**Table of distance to the site's neighbours and change in volume per atom for point defects in crystals that contain indium**

Listed here are 9 point defects in crystals that contain indium with their distance to the site's neighbours and change in volume per atom, as calculated with MACE-MPA-0 in MACE.

```
crystal     crystal structure                      defect  mean distance to neighbours (Å)  change in volume (%)
Ga3In3AsP5                 Cm                    16.7% Zn                            2.433                  -2.2
InTe                rock salt  Ge-doped, cell of 32 atoms                            3.086                  -0.8
Sc3InN4                  R-3m                     6.25% O                            2.340                  -0.1
Al3InN4                  P3m1                    8.33% Si                            1.822                   0.0
AlInS3                    R3c  Cd-doped, cell of 30 atoms                            2.691                   0.3
Al5InN6                  P31m  Zn-doped, cell of 36 atoms                            2.067                   0.5
InAg3                    C2/m                    16.7% Pb                            3.145                   1.7
Ga2In2AsP3                R3m                    16.7% Ge                            2.557                   1.7
InCuO2                   R-3m  Pb-doped, cell of 28 atoms                            2.470                   3.5
```

I find the largest distance to the site's neighbours for InAg3 with 16.7% Pb and the smallest for Al3InN4 with 8.33% Si, at 3.145 Å and 1.822 Å respectively. In this table the distance to the site's neighbours and the change in volume per atom show no clear relation. Ga3In3AsP5 with 16.7% Zn and Pb-doped InCuO2 have nearly the same distance to the site's neighbours, 2.433 Å and 2.470 Å, but clearly different changes in volume per atom: -2.2 % and 3.5 %.